## Density and mean nearest-neighbour distance for a set of crystals of space group P6_3/mmc that contain chromium

For 9 crystals of space group P6_3/mmc that contain chromium, the table gives the density and mean nearest-neighbour distance as calculated with PBEsol. The calculations were run in the unnamed plane-wave code. The mean atomic mass needs no calculation of this kind, since it follows from the formula of each crystal.

```
crystal  density (g/cm³)  mean atomic mass (u)  mean nearest-neighbour distance (Å)
CrP                4.582                  41.5                                2.251
TaCr2             11.719                  95.0                                2.535
ZrCr2              7.397                  65.1                                2.604
Cr2GaC             7.177                  46.4                                2.112
ScCr2              5.750                  49.6                                2.591
Cr3Ge              8.018                  57.2                                2.457
HfCr2             10.900                  94.2                                2.600
NbCr2              8.052                  65.6                                2.540
TiCr2              6.471                  50.6                                2.503
```

Of all the crystals here, TaCr2 has the highest density (11.719 g/cm³), while CrP has the lowest (4.582 g/cm³). There is a general tendency for the density and the mean atomic mass to rise together, though not in every case. Compare Cr2GaC and ScCr2: the density is higher for Cr2GaC (7.177 g/cm³, against 5.750 g/cm³), but the mean atomic mass is lower (46.4 u, against 49.6 u). The volume per atom explains why ScCr2 comes out less dense than Cr2GaC despite its heavier atoms. Each atom in ScCr2 has 14.34 Å³, while in Cr2GaC it has 10.74 Å³. The density rises steadily along the series TiCr2 6.471 g/cm³, ZrCr2 7.397 g/cm³, HfCr2 10.900 g/cm³, in which one element descends its group of the periodic table.